The volume per atom and density shown for the following 9 crystals that contain gallium were obtained by calculation, with PBE0 as the method and the unnamed code as the code. The column for mean atomic mass needs no calculation, since the formula determines it.

```
crystal,mean atomic mass (u),volume per atom (Å³),density (g/cm³)
GaGeTe (R-3m),90.0,28.73,5.20
GaGe (zinc blende),71.2,23.45,5.04
GaAs (zinc blende),72.3,22.95,5.23
Al2GaP3 (P3m1),36.1,20.46,2.93
GaP (zinc blende),50.3,20.44,4.09
Ga3BAs4 (Amm2),65.0,20.37,5.29
GaAs (WC type),72.3,19.81,6.06
GaAs (rock salt),72.3,18.84,6.37
GaF (CsCl type),44.4,15.90,4.63
```

- The density ranges from 2.93 g/cm³ for Al2GaP3 to 6.37 g/cm³ for GaAs (rock salt).
- As a rule, the density is higher where the mean atomic mass is higher, though the trend is not strict.
- For GaGeTe and Ga3BAs4, the relation is reversed. The mean atomic mass of GaGeTe is higher (90.0 u against 65.0 u), but its density is lower (5.20 g/cm³ against 5.29 g/cm³).
- Taking only the 4 crystals that contain arsenic, the density averages 5.74 g/cm³. The remaining crystals average 4.38 g/cm³.